**Calculated effective electron mass, mean nearest-neighbour distance, energy above the bulk and minimum direct gap of sheets that contain selenium**

Listed below are the effective electron mass, mean nearest-neighbour distance, energy above the bulk and minimum direct gap of 14 sheets that contain selenium. The numbers come from calculations with rev-vdW-DF2 as the method and VASP as the code.

```
crystal             form  electron mass (mₑ)  mean nearest-neighbour distance (Å)  energy above the bulk (J/m²)  minimum direct gap (eV)
Sb4Te4SeS       2 layers               0.108                                2.913                           0.4                     0.37
In6TeSe2S3  single layer               0.204                                2.603                           0.3                     1.26
In6Se5S     single layer               0.187                                2.637                           0.3                     1.62
Sb2Se3          2 layers               0.187                                2.686                           0.5                     0.85
HfSe2           4 layers               0.340                                2.674                           0.4                     1.36
BiSb3Te5Se      2 layers               0.091                                2.977                           0.4                     0.41
GaInSe2     single layer               0.156                                2.580                           0.3                     1.52
Sb4Se3S3        2 layers               0.278                                2.621                           0.5                     0.98
AlSe            2 layers               0.379                                2.472                           0.3                     2.44
SnSeS       single layer               0.347                                2.649                           0.3                     1.30
HgSnSe2     single layer               0.127                                2.701                           0.3                     0.36
Ga4Se3S     single layer               0.183                                2.429                           0.3                     2.12
GaIn3Se4        2 layers               0.144                                2.596                           0.3                     0.99
GaIn3Se3S   single layer               0.201                                2.559                           0.3                     1.51
```

In most pairs of crystals, the one with the larger minimum direct gap has the smaller mean nearest-neighbour distance. The tendency does not hold for In6Se5S compared with GaIn3Se4. With 1.62 eV its minimum direct gap is larger than the 0.99 eV of GaIn3Se4, while its mean nearest-neighbour distance of 2.637 Å is larger than 2.596 Å.